The table below covers 10 films with (11-20) faces. For each one it gives the work function and surface energy as I computed them with PBEsol in SIESTA.

```
crystal             crystal structure    film  work function (eV)  surface energy (J/m²)
LaY(11-20)                    WC type  10.9 Å               2.075                    1.1
Nb2CN(11-20)                     R-3m   7.8 Å               3.535                    3.1
TaP(11-20)                    WC type  11.6 Å               3.972                    3.0
Ag2PdSn(11-20)                   P3m1   9.2 Å               4.235                    0.9
ZnAl4Pd(11-20)                   R-3m   8.3 Å               4.240                    1.4
Co2NiMo2Si4(11-20)               P3m1   3.7 Å               4.365                    2.2
AuPd2Sn2(11-20)                  P3m1   6.7 Å               4.446                    1.1
CoPdO2(11-20)                    R-3m   5.6 Å               4.549                    1.8
Ni3Ge2(11-20)                   P-6m2   5.8 Å               4.688                    1.6
NbMnAs2(11-20)                  P-3m1   3.4 Å               4.978                    1.2
```

The surface energy tells you little about the work function in this table. I don't see a consistent pattern.